Maximum atomic spin moment and density of states near the Fermi level in a set of crystals that contain oxygen

This table collects calculated maximum atomic spin moment and density of states near the Fermi level for 12 crystals that contain oxygen, obtained with LDA in SIESTA. The calculations used crystal structures that had been relaxed beforehand with r2SCAN. Calculations of this kind cannot tell whether every crystal in this list can actually be made. Some are known only on paper.

\begin{tabular}{lrr}
\hline
crystal & max. spin moment of an atom (μB) & DOS within 0.2 eV of the Fermi level (states/eV per atom) \\
\hline
Hf2ZnCuO6 (R3) & 0.6 & 0.419 \\
KBaTi2O6 (Fm-3m) & 0.0 & 0.531 \\
VO2 (rutile) & 0.9 & 0.569 \\
FeRuBi2O6 (C2/m) & 3.2 & 0.711 \\
In2CuSnO6 (P-6m2) & 0.6 & 0.249 \\
TaV2MoO6 (R3) & 1.5 & 0.538 \\
Fe2O3 (R-3c) & 3.1 & 1.321 \\
Ba2TaFeO6 (P4/mmm) & 3.3 & 0.245 \\
BaNi3O4 (Cmmm) & 0.7 & 0.829 \\
ZnCuO2 (I4\_1/amd) & 0.0 & 0.685 \\
ZnCuSn2O6 (R3) & 0.6 & 0.409 \\
HfVO4 (P4/mmm) & 1.0 & 0.425 \\
\hline
\end{tabular}

No clear connection between the maximum atomic spin moment and the density of states near the Fermi level can be seen in this table.